For 9 crystals of space group Cccm, band gap and volume per atom were calculated with r2SCAN, using VASP. The mean atomic mass is not a calculated result. It follows from the formula.

| crystal | band gap (eV) | volume per atom (Å³) | mean atomic mass (u) |
|---|---|---|---|
| ScGeBiTe4 | 0.000 | 31.582 | 119.6 |
| BaGa2Te4 | 0.911 | 36.051 | 112.5 |
| SrGa2Te4 | 0.764 | 33.821 | 105.4 |
| CaGa2Te4 | 0.617 | 31.987 | 98.6 |
| Nb | 0.000 | 18.427 | 92.9 |
| HfFeNiSi2 | 0.000 | 13.284 | 69.8 |
| ZrHfTi2N4 | 0.000 | 10.720 | 52.7 |
| Sc2GeS4 | 1.123 | 20.736 | 41.5 |
| YSc2AlN4 | 0.835 | 11.654 | 32.7 |

Where the mean atomic mass is higher, the volume per atom is usually larger too. An exception: ScGeBiTe4 has a higher mean atomic mass than SrGa2Te4 (119.6 u against 105.4 u), while its volume per atom is smaller (31.582 Å³ against 33.821 Å³). HfFeNiSi2 is also an exception. Its mean atomic mass is higher than that of Sc2GeS4 (69.8 u against 41.5 u), yet its volume per atom is smaller (13.284 Å³ against 20.736 Å³). The largest volume per atom belongs to BaGa2Te4 (36.051 Å³), the smallest to ZrHfTi2N4 (10.720 Å³). Replacing one element by the next in its group raises the volume per atom at each step: CaGa2Te4 31.987 Å³, SrGa2Te4 33.821 Å³, BaGa2Te4 36.051 Å³. Averaged over the 4 crystals that contain tellurium, the volume per atom is 33.360 Å³. The remaining crystals average 14.964 Å³.